Calculated density and mean nearest-neighbour distance of crystals that contain oxygen

We look at the density and mean nearest-neighbour distance of 11 crystals that contain oxygen. The numbers are calculated, not measured. The method is PBEsol+U, and the program is Quantum ESPRESSO. Note the difference in origin: the mean atomic mass is set by the formula, while the other values are calculated.

```
crystal                    mean atomic mass (u)  density (g/cm³)  mean nearest-neighbour distance (Å)
BaSrHfTiO6 (F-43m)                           55            6.907                               2.1561
SrTiO3 (cubic perovskite)                    37            5.146                               2.1102
ZrO2 (P4_2/nmc)                              41            6.151                               2.0736
InGaZnO4 (R3m)                               45            6.384                               1.9840
Ga2O3 (R-3c)                                 37            6.400                               1.9322
MgTiO3 (R3c)                                 24            3.913                               1.9022
LiScO2 (R-3m)                                21            2.826                               1.8515
TiO2 (Fd-3m)                                 27            1.824                               1.8072
TiSiO4 (I-4m2)                               23            3.820                               1.8006
HfTi2GeO8 (P3)                               40            2.664                               1.7914
Ti2GeO6 (C222)                               29            2.561                               1.7759
```

The mean nearest-neighbour distance and the density tend to go together. A larger mean nearest-neighbour distance mostly comes with a higher density. SrTiO3 and Ga2O3 do not fit the tendency. SrTiO3 has a larger mean nearest-neighbour distance (2.1102 Å, against 1.9322 Å for Ga2O3). Its density is lower all the same (5.146 g/cm³, against 6.400 g/cm³). The largest mean nearest-neighbour distance in the table is that of BaSrHfTiO6. The smallest is that of Ti2GeO6.